## Computed shear modulus, Debye temperature, bulk modulus and density for crystals that contain cadmium

Calculations with Stillinger-Weber in LAMMPS were carried out for 9 crystals that contain cadmium. The resulting shear modulus, Debye temperature, bulk modulus and density are summarized in the table.

```
crystal       structure  shear modulus (GPa)  elastic Debye temperature (K)  bulk modulus (GPa)  density (g/cm³)
CdHg2S3          Cmc2_1                29.35                         237.36                65.9             6.74
ZnCd3HgSe5           Cc                28.30                         237.14                55.9             6.20
Cd8Te6SeS            Cm                22.61                         207.09                45.7             5.78
Zn3CdHgTe5           Cc                18.78                         185.18                48.4             6.26
Zn2CdHgTe4        P-42m                18.29                         179.80                47.4             6.39
Cd3Hg2Te4S           Cm                19.09                         177.79                46.5             6.68
ZnCdHgTe3            Cc                17.84                         172.92                45.5             6.60
Cd2Hg6Te6SeS         Pm                16.50                         156.15                45.0             7.53
CdHg2Te3           P3m1                16.15                         153.16                42.4             7.34
```

In most cases, the Debye temperature is higher where the shear modulus is higher. An exception to this tendency is provided by Cd3Hg2Te4S and Zn3CdHgTe5: Cd3Hg2Te4S has the higher shear modulus of the two (19.09 GPa against 18.78 GPa), yet its Debye temperature (177.79 K) is lower than that of Zn3CdHgTe5 (185.18 K). Values of the Debye temperature range from 153.16 K for CdHg2Te3 to 237.36 K for CdHg2S3.